The table lists elastic constant C11, elastic constant C12 and density of states near the Fermi level for 12 elemental crystals. All values were calculated with LDA in GPAW.

| crystal | structure | C11 (GPa) | C12 (GPa) | DOS within 0.2 eV of the Fermi level (states/eV per atom) |
|---|---|---|---|---|
| Ti | bcc | 111.96 | 126.59 | 2.01 |
| Ta | bcc | 304.56 | 175.42 | 1.28 |
| Sn | fcc | 58.73 | 60.41 | 0.51 |
| In | I4/mmm | 59.08 | 46.15 | 0.43 |
| Tl | bcc | 48.41 | 41.71 | 0.42 |
| Al | hcp | 122.68 | 63.52 | 0.40 |
| Ga | I4/mmm | 80.13 | 55.69 | 0.37 |
| Cu | fcc | 231.03 | 166.09 | 0.29 |
| Au | bcc | 184.22 | 195.57 | 0.28 |
| Ag | fcc | 165.78 | 125.45 | 0.26 |
| Sn | diamond | 68.20 | 34.80 | 0.07 |
| Ge | diamond | 122.54 | 48.45 | 0.02 |

Elastic constant C11 and elastic constant C12 tend to move together. Where the elastic constant C11 is higher, the elastic constant C12 is mostly higher. One exception is Al compared with Ti. The elastic constant C11 of Al is higher (122.68 GPa against 111.96 GPa). Its elastic constant C12, 63.52 GPa, is still lower than the 126.59 GPa of Ti. The highest elastic constant C11 belongs to Ta (304.56 GPa). The lowest elastic constant C11 belongs to Tl (48.41 GPa).